# Calculated basal-plane product of resistivity and mean free path, density and mean nearest-neighbour distance: crystals that contain iridium

Calculated basal-plane product of resistivity and mean free path, density and mean nearest-neighbour distance are given here for 6 crystals that contain iridium. The method is r2SCAN, and the program is the unnamed code. The mean atomic mass is not a calculated result. It follows from the formula.

| crystal | structure | basal-plane product of resistivity and mean free path (×10⁻¹⁶ Ω m²) | density (g/cm³) | mean atomic mass (u) | mean nearest-neighbour distance (Å) |
|---|---|---|---|---|---|
| IrRu5 | P-6m2 | 5.08 | 14.184 | 116.3 | 2.64 |
| In2Ir | I4/mcm | 8.58 | 11.630 | 140.6 | 2.78 |
| CuAgIrRu | P3m1 | 5.89 | 13.557 | 116.2 | 2.64 |
| LaIr2Si2 | I4/mmm | 27.16 | 10.902 | 115.9 | 2.57 |
| Ni2Ir2SiGe | P4mm | 12.48 | 13.132 | 100.4 | 2.35 |
| Ga2CuIr | P4/mmm | 20.57 | 12.116 | 98.8 | 2.59 |

The basal-plane product of resistivity and mean free path is largest for LaIr2Si2 (27.16 ×10⁻¹⁶ Ω m²). It is smallest for IrRu5 (5.08 ×10⁻¹⁶ Ω m²). Where the basal-plane product of resistivity and mean free path is larger, the density is usually lower. Compare Ni2Ir2SiGe with In2Ir. The basal-plane product of resistivity and mean free path of Ni2Ir2SiGe is larger: 12.48 ×10⁻¹⁶ Ω m² against 8.58 ×10⁻¹⁶ Ω m². The density of Ni2Ir2SiGe is higher: 13.132 g/cm³ against 11.630 g/cm³.